The maximum gap near the Fermi level and maximum shift of a host atom shown here for 9 point defects in crystals that contain silicon were not measured but calculated, with PBE as implemented in GPAW.

```
crystal,crystal structure,defect,max. gap near the Fermi level (eV),max. shift of a host atom (Å)
Si5Ge3,Pm,"Si interstitial, cell of 33 atoms",0.276,0.21
Si3Ge3N8,P-6,"Ge-on-Si antisite, cell of 28 atoms",2.886,0.10
Si7Sn,P-4m2,"Sn-on-Si antisite (site 1 of 4), cell of 32 atoms",0.236,0.18
SiGe,zinc blende,"Ge interstitial, cell of 33 atoms",0.592,0.09
Si11Ge5,Pm,"Si-on-Ge antisite (site 2 of 5), cell of 32 atoms",0.281,0.05
Si4Ge,R3m,"Li interstitial, cell of 31 atoms",0.527,0.10
SiGe5N8,I-4,"Si interstitial, cell of 29 atoms",1.028,1.02
Si2Ge,I-4m2,"Si interstitial, cell of 31 atoms",0.555,0.11
Si3Ge,P3m1,"Li interstitial, cell of 37 atoms",0.302,0.08
```

Among these crystals, the Sn-on-Si antisite in Si7Sn had the smallest maximum gap near the Fermi level (0.236 eV) and the Ge-on-Si antisite in Si3Ge3N8 the largest (2.886 eV). Ordering the crystals by maximum gap near the Fermi level did not bring their maximum shift of a host atom into any evident pattern.